## Calculated maximum shift of a host atom, defect formation energy and outward shift of the neighbours of point defects in crystals that contain niobium

Below you will find 8 point defects in crystals that contain niobium, together with their maximum shift of a host atom, defect formation energy and outward shift of the neighbours. These numbers were calculated using UPET and PET-MAD-S 1.6.

| crystal | crystal structure | defect | max. shift of a host atom (Å) | defect formation energy (eV) | mean outward shift of neighbours (Å) |
|---|---|---|---|---|---|
| NbW3 | P4/mmm | Nb vacancy, cell of 31 atoms | 0.04 | 4.270 | 0.0 |
| HfNbCN | P4/mmm | Nb-on-Hf antisite, cell of 32 atoms | 0.04 | 1.258 | 0.0 |
| NbAlRu2 | Heusler | Nb-on-Ru antisite, cell of 32 atoms | 0.03 | 2.359 | 0.0 |
| Ta3NbC4 | P-6m2 | Nb vacancy, cell of 31 atoms | 0.06 | 4.962 | 0.0 |
| NbVC | P3m1 | Nb vacancy, cell of 26 atoms | 0.06 | 4.038 | 0.1 |
| Hf3Nb2C5 | R-3m | Nb vacancy, cell of 29 atoms | 0.09 | 7.188 | 0.1 |
| TiNbAlC | P-3m1 | Ti vacancy, cell of 31 atoms | 0.09 | 5.120 | 0.1 |
| ZrNbC2 | R-3m | C vacancy, cell of 27 atoms | 0.14 | 0.840 | 0.1 |

The highest defect formation energy in this table is that of the Nb vacancy in Hf3Nb2C5, 7.188 eV, while the lowest is that of the C vacancy in ZrNbC2, 0.840 eV. If you compare the defect formation energy with the outward shift of the neighbours, you will not find any clear pattern here.

The defects are neutral, and their energies are for atoms exchanged with the pure elements.